Calculations with SCAN in VASP give the band gap and electron affinity for each of the 13 single layers in the table.

| crystal | band gap (eV) | electron affinity (eV) |
|---|---|---|
| AlBN2 | 3.84 | 1.686 |
| PbCl2 | 3.38 | 4.245 |
| SnO2 | 3.32 | 5.410 |
| GeO | 3.01 | 2.971 |
| SnCl2 | 2.66 | 4.315 |
| SnO | 2.46 | 3.196 |
| HfBrN | 2.30 | 4.279 |
| PtS2 | 2.20 | 4.452 |
| GaTe | 1.71 | 3.758 |
| PtSe2 | 1.69 | 4.219 |
| ZrS3 | 1.53 | 4.789 |
| PtTe2 | 0.79 | 3.978 |
| GeSb2Te4 | 0.74 | 4.273 |

The electron affinity ranges from 1.686 eV for AlBN2 to 5.410 eV for SnO2. No clear connection between the band gap and the electron affinity can be read from this table.